## Crystals that contain cadmium: formation energy and lattice thermal conductivity at 300 K

For each of 13 crystals that contain cadmium, the table gives the formation energy and lattice thermal conductivity at 300 K as calculated with PET-OMAD-S in UPET.

```
crystal     structure  formation energy (eV/atom)  lattice thermal conductivity at 300 K (W/(m K))
ZnCd2SeS2        Imm2                       -0.65                                             9.78
MgCd2S3          P3m1                       -0.89                                             9.28
MgCd2S3          Imm2                       -0.90                                             8.85
MgCd2S3         I-4m2                       -0.90                                             8.77
Zn2CdSeS2      Cmc2_1                       -0.72                                             8.18
MgCd2SeS2        Imm2                       -0.84                                             6.77
CdTe         wurtzite                       -0.38                                             5.12
MgCd2Te3         P3m1                       -0.53                                             4.89
MgCdTe2         I-42d                       -0.60                                             4.56
Cd3HgS4          P3m1                       -0.52                                             3.22
Cd6Te3Se2S       P3m1                       -0.45                                             2.65
ZnCdHgTe3        Imm2                       -0.30                                             1.41
CdAg2SnSe4      I-42m                       -0.29                                             0.86
```

As a tendency, a higher lattice thermal conductivity at 300 K goes with a lower formation energy. For ZnCd2SeS2 and MgCd2S3 (I-4m2) the order is different: ZnCd2SeS2 has the higher lattice thermal conductivity at 300 K (9.78 W/(m K) versus 8.77 W/(m K)), while its formation energy (-0.65 eV/atom) is higher than that of MgCd2S3 (I-4m2) (-0.90 eV/atom).